# Bulk modulus and elastic constant C13 of crystals of space group R-3m, calculated values

Using LAMMPS at the rigid-ion Morse level, I obtained the bulk modulus and elastic constant C13 of 17 crystals of space group R-3m, as listed below.

```
crystal,bulk modulus (GPa),C13 (GPa)
SrMgO2,106.4,72
SrCa3O4,106.9,80
SrZn3O4,142.9,87
Mg3ZnSn2O8,150.5,88
Ca4ZnO5,125.8,92
Ca3Zn2O5,134.9,94
Mg4MnO5,159.4,94
CaZnO2,141.1,96
Mg4ZnO5,172.4,100
Co2Ni3O5,178.9,104
Mg2Sc3AlO8,169.2,109
Mg3ZnSi2O8,185.5,111
Zn2Ni3O5,192.3,113
NiO,193.2,115
Mg2ScAl3O8,195.2,122
Zr4GeO10,295.1,235
Zr3GeO8,293.1,236
```

In most cases, the crystal with the higher bulk modulus also has the higher elastic constant C13. The tendency does not hold for Mg3ZnSn2O8 and Ca3Zn2O5: although the bulk modulus of Mg3ZnSn2O8 (150.5 GPa) is higher than that of Ca3Zn2O5 (134.9 GPa), the elastic constant C13 of Mg3ZnSn2O8 (88 GPa) is lower than that of Ca3Zn2O5 (94 GPa). Comparing SrZn3O4 with Ca4ZnO5 gives another exception: although SrZn3O4 has the higher bulk modulus, 142.9 GPa against 125.8 GPa, its elastic constant C13 (87 GPa) is lower than that of Ca4ZnO5 (92 GPa). The mean bulk modulus is 118.7 GPa among the 3 crystals that contain strontium and 184.8 GPa among the others.